The table lists the change in volume per atom, gap between filled and empty levels and distance to the site's neighbours of 8 lutetium-doped crystals, calculated with HSE06 in the unnamed plane-wave code.

| crystal | crystal structure | defect | change in volume (%) | gap between filled and empty levels (eV) | mean distance to neighbours (Å) |
|---|---|---|---|---|---|
| LaAlO3 | R-3c | Lu-doped, cell of 40 atoms | −0.73 | 5.758 | 2.64 |
| Y2O3 | C2/m | Lu-doped, cell of 30 atoms | −0.44 | 5.627 | 2.34 |
| ScZrAgSe4 | Imma | Lu-doped, cell of 28 atoms | 1.08 | 0.991 | 2.81 |
| ZrSiO4 | I4_1/amd | Lu-doped, cell of 48 atoms | 1.19 | 0.000 | 2.29 |
| Cu2ZnSnSe4 | I-4 | Lu-doped, cell of 32 atoms | 0.59 | 0.000 | 2.67 |
| SrSc2O4 | Cmcm | Lu-doped, cell of 42 atoms | 1.12 | 4.496 | 2.22 |
| CdS | wurtzite | Lu-doped, cell of 36 atoms | 1.75 | 0.000 | 2.57 |
| CaWO4 | I4_1/a | Lu-doped, cell of 24 atoms | −3.06 | 1.067 | 2.34 |

The largest distance to the site's neighbours in the table belongs to Lu-doped ScZrAgSe4, at 2.81 Å, and the smallest to Lu-doped SrSc2O4, at 2.22 Å. No clear connection between the change in volume per atom and the distance to the site's neighbours appears in these data. Of the crystals, 5 contain oxygen. Their mean distance to the site's neighbours is 2.37 Å, compared with 2.68 Å for the remainder.